Calculated band gaps of crystals that contain oxygen

We report the band gaps of 9 crystals that contain oxygen. The values were obtained from r2SCAN+rVV10 calculations in the unnamed code. Structural relaxation was carried out earlier with a separate method, rVV10. The mean atomic mass in the table is not a result of the calculations. It follows directly from the chemical formula.

| crystal | structure | band gap (eV) | mean atomic mass (u) |
|---|---|---|---|
| FePtH4O4 | P2/m | 0.00 | 32 |
| FeNiH4O4 | P2/m | 0.59 | 18 |
| Cd3NiO4 | I4mm | 0.20 | 57 |
| SnPbO2 | Pmm2 | 0.54 | 89 |
| Cd3PbO4 | I4mm | 0.56 | 76 |
| Ge3Sn5O8 | Cm | 1.91 | 59 |
| SnO | Cmce | 1.65 | 67 |
| NiO | rock salt | 0.95 | 37 |
| GeO | Cmce | 2.13 | 44 |

The band gap does not follow the mean atomic mass in any clear way here. The band gap is largest for GeO and smallest for FePtH4O4.